### Minimum direct gaps of crystals that contain aluminium

I calculated the minimum direct gaps of 10 crystals that contain aluminium with LDA, using SIESTA, and the table lists the results. The structures used here had been relaxed beforehand with PBEsol, not with the method of the calculations themselves. Mean atomic masses are taken from the formula of each crystal. They are not calculated results.

| crystal | structure | mean atomic mass (u) | minimum direct gap (eV) |
|---|---|---|---|
| SrHfAl2O6 | R32 | 42 | 3.73 |
| AlBN2 | Cm | 16 | 3.36 |
| Al4GaBi3O12 | R3 | 50 | 2.56 |
| AlGa2N3 | P3m1 | 35 | 2.48 |
| Al4AsP3 | Pm | 34 | 1.32 |
| AlGa2N3 | C2/c | 35 | 1.25 |
| Al5GaSb6 | Pm | 78 | 0.82 |
| AlInAsP | R3m | 62 | 0.81 |
| Al4Sb3P | Pmm2 | 63 | 0.61 |
| Al3BSb4 | P-4m2 | 72 | 0.26 |

The largest minimum direct gap in the table belongs to SrHfAl2O6 (3.73 eV), the smallest to Al3BSb4 (0.26 eV). I see a general tendency for the mean atomic mass to be lower in crystals whose minimum direct gap is larger. The mean atomic mass of SrHfAl2O6 is higher than that of Al4AsP3 (42 u against 34 u), even though SrHfAl2O6 has the larger minimum direct gap (3.73 eV against 1.32 eV). Al4GaBi3O12 and AlGa2N3 (C2/c) depart from the tendency as well. Although Al4GaBi3O12 has the larger minimum direct gap of the two (2.56 eV versus 1.25 eV), its mean atomic mass (50 u) is higher than that of AlGa2N3 (C2/c) (35 u). A mean minimum direct gap of 0.56 eV for the 3 crystals that contain antimony stands against a mean of 2.22 eV for all others.